This table covers 7 point defects in crystals that contain tin. Their maximum shift of a host atom, outward shift of the neighbours and defect formation energy were calculated in UPET at the PET-OMat-S level.

```
crystal,crystal structure,defect,max. shift of a host atom (Å),mean outward shift of neighbours (Å),defect formation energy (eV)
ZrSnSe4,Imma,"Zr-on-Sn antisite, cell of 24 atoms",0.109,-0.05,-3.08
Si3Ge4Sn,P3m1,"Si-on-Ge antisite (site 5 of 8), cell of 48 atoms",0.046,-0.05,0.04
Zn3Sn2PbP6,P-4m2,"P vacancy (site 3 of 3), cell of 23 atoms",0.400,0.04,0.62
SnAs,rock salt,"As vacancy, cell of 31 atoms",0.090,0.09,0.75
SiGe5Sn2,R3m,"Si vacancy, cell of 31 atoms",1.907,-0.46,1.27
Ni20Sn3B6,Fm-3m,"B vacancy, cell of 28 atoms",0.050,0.01,1.77
Ge3Sn3N8,P-6,"Sn vacancy, cell of 27 atoms",0.343,0.00,7.70
```

Here the defect formation energy does not follow the maximum shift of a host atom in any obvious way. For the defect energies, atoms are exchanged with the pure elements, and every defect is neutral.